This table collects calculated maximum zone-centre phonon frequency without LO shift and volume per atom for 9 crystals that contain silicon, obtained with PET-MAD-S 1.6 in UPET. The mean atomic mass is not a calculated result but follows from the formula.

```
crystal              max. phonon at Γ, no LO shift (cm⁻¹)  mean atomic mass (u)  volume per atom (Å³)
VSi2 (Fddd)                                         491.1                  35.7                  12.4
Ti8Si7Ge (Fmmm)                                     399.6                  40.8                  14.7
LiLaSi3 (I4mm)                                      476.3                  46.0                  18.3
NbMo2Si6 (C2/m)                                     404.5                  50.4                  13.7
Zr3Hf2Ti3Si8 (Pmm2)                                 379.5                  62.4                  16.9
SiSn (Pmma)                                         428.5                  73.4                  27.0
ZrHf2NbSi4 (Pmm2)                                   374.3                  81.7                  17.4
HfTaSi2 (P2_1/m)                                    448.3                 103.9                  15.9
SiPb7 (P3m1)                                        264.9                 184.8                  38.5
```

The largest volume per atom in the table belongs to SiPb7 (38.5 Å³), the smallest to VSi2 (12.4 Å³). Most crystals with a larger volume per atom also show a higher mean atomic mass, although the pattern is not strict. The tendency does not hold for LiLaSi3 and HfTaSi2. With 18.3 Å³ against 15.9 Å³, LiLaSi3 leads in volume per atom, while its mean atomic mass of 46.0 u is lower than the 103.9 u of HfTaSi2.